On the band gap and volume per atom of crystals of three elements

The table lists the band gap and volume per atom of 9 crystals of three elements, calculated with WC in SIESTA. Mean atomic masses are given by the formula of each crystal and are not calculated results.

```
crystal   structure  band gap (eV)  volume per atom (Å³)  mean atomic mass (u)
TaNb3P4        Pmm2            0.0                 15.69                    73
Cd2TeSe      P4/mmm            0.0                 24.97                   108
KCdSb        P4/nmm            0.0                 31.23                    91
WSnO5        Pmn2_1            0.8                 14.36                    55
Cu5Br4F      I4/mmm            0.0                 18.34                    66
Mn4ZnO8        R-3m            0.0                 10.63                    32
Ni3PtSi4     Cmc2_1            0.0                 12.78                    60
Mg5Cd3S8        P-4            2.4                 23.74                    45
ZrTiN2       P4/mmm            0.0                 10.81                    42
```

A higher mean atomic mass is, for the most part, accompanied by a larger volume per atom. The tendency does not hold for TaNb3P4 and Mg5Cd3S8. Although TaNb3P4 has a higher mean atomic mass (73 u, compared with 45 u), its volume per atom is smaller: 15.69 Å³ against 23.74 Å³. A mean volume per atom of 26.65 Å³ is found for the 3 crystals that contain cadmium, compared with 13.77 Å³ for the rest. Band gaps calculated with WC are usually smaller than measured ones.